# Table of density and volume per atom for crystals of space group Pa-3

The following entries cover 12 crystals of space group Pa-3. Their density and volume per atom are calculated values, obtained with PET-OMat-S+D3(BJ) in UPET. The mean atomic mass requires no calculation beyond the formula itself.

```
crystal  density (g/cm³)  mean atomic mass (u)  volume per atom (Å³)
SrTe2              4.772                   114                 39.76
InAs               6.103                    95                 25.81
BeTe2              6.612                    88                 22.12
SnS2               4.809                    61                 21.05
GaAs               5.718                    72                 21.00
AlAs               4.066                    51                 20.81
N                  1.123                    14                 20.72
SiS2               3.346                    31                 15.25
ZnN2O6             2.914                    21                 11.99
SnO2               7.346                    50                 11.36
MgF2               3.368                    21                 10.24
ZnO2               5.424                    32                  9.94
```

As a rule, though not without exceptions, the crystals whose density is higher also have the higher mean atomic mass. Compared with SrTe2, SnO2 has the higher density (7.346 g/cm³ against 4.772 g/cm³) and yet the lower mean atomic mass (50 u against 114 u). The atoms of SrTe2 are heavier than those of SnO2, yet SrTe2 is less dense. The explanation is the volume per atom, 39.76 Å³ for SrTe2 and 11.36 Å³ for SnO2. Density being mean atomic mass divided by volume per atom, the additional room outweighs the heavier atoms. Although the density of SrTe2 (4.772 g/cm³) is close to that of SnS2 (4.809 g/cm³), the mean atomic mass is 114 u for the one and 61 u for the other. In the series AlAs 4.066 g/cm³, GaAs 5.718 g/cm³, InAs 6.103 g/cm³, only one element changes, moving down a group, and the density rises at each step. At one end of the range stands SnO2, with a density of 7.346 g/cm³. At the other stands N, with 1.123 g/cm³.